We calculated the gap between filled and empty levels, defect formation energy and maximum atomic spin moment of 6 fluorine interstitials with LDA in VASP. The results are collected in the table below.

```
crystal,crystal structure,defect,gap between filled and empty levels (eV),defect formation energy (eV),max. spin moment of an atom (μB)
LiAlO2,R-3m,"F interstitial, cell of 29 atoms",0.95,2.2,0.41
MgZnO2,R-3m,"F interstitial, cell of 29 atoms",0.79,1.8,0.39
SiO2,P4_12_12,"F interstitial, cell of 25 atoms",0.26,0.2,0.23
LiNbO3,R3c,"F interstitial, cell of 41 atoms",0.44,0.2,0.35
ZnCdO2,P-4m2,"F interstitial, cell of 33 atoms",0.00,-0.9,0.19
NaLi3S2,Fd-3m,"F interstitial, cell of 25 atoms",0.00,-2.2,0.10
```

When the crystals are compared by maximum atomic spin moment, those with a larger maximum atomic spin moment mostly also have a higher defect formation energy. The highest defect formation energy in the table belongs to the F interstitial in LiAlO2 (2.2 eV), and the lowest to the F interstitial in NaLi3S2 (-2.2 eV).